The table lists the maximum atomic spin moment and formation energy of 15 crystals of four elements, calculated with PBE in VASP.

| crystal | structure | max. spin moment of an atom (μB) | formation energy (eV/atom) |
|---|---|---|---|
| CaFeOs2C4 | Cmcm | 0.0 | 0.778 |
| Co3NiAu2Sn2 | Fmmm | 0.6 | 0.076 |
| Ni2Cu3PtIr3 | P31m | 0.6 | 0.036 |
| Ta2Ga2Co5Ge3 | Cmcm | 0.0 | -0.041 |
| V17MnGa2Ge4 | Pmm2 | 0.0 | -0.283 |
| Nb8Co2PdSb4 | I-42m | 0.0 | -0.288 |
| YAlFe3Si | P6_3/mmc | 1.7 | -0.408 |
| Ta4CoPt6Ge2 | Pbam | 1.5 | -0.448 |
| Nb4Mn2Si3Ge2 | Ibam | 2.3 | -0.470 |
| La3Co8Si4B2 | Fmmm | 0.0 | -0.559 |
| ZrCrMoN3 | P3m1 | 2.4 | -0.735 |
| Li2Mn3CoO8 | R-3m | 2.5 | -1.782 |
| Ta2MoSiO8 | P-4m2 | 1.8 | -2.032 |
| La2MnNiO6 | Fm-3m | 2.9 | -2.447 |
| La2MnAlO6 | R-3 | 3.6 | -2.940 |

A higher formation energy tends to go with a smaller maximum atomic spin moment. Co3NiAu2Sn2 and Nb8Co2PdSb4 go against this tendency: Co3NiAu2Sn2 has the higher formation energy (0.076 eV/atom against -0.288 eV/atom), yet its maximum atomic spin moment is larger (0.6 μB against 0.0 μB). The 4 crystals that contain oxygen have a mean maximum atomic spin moment of 2.7 μB, the others one of 0.8 μB.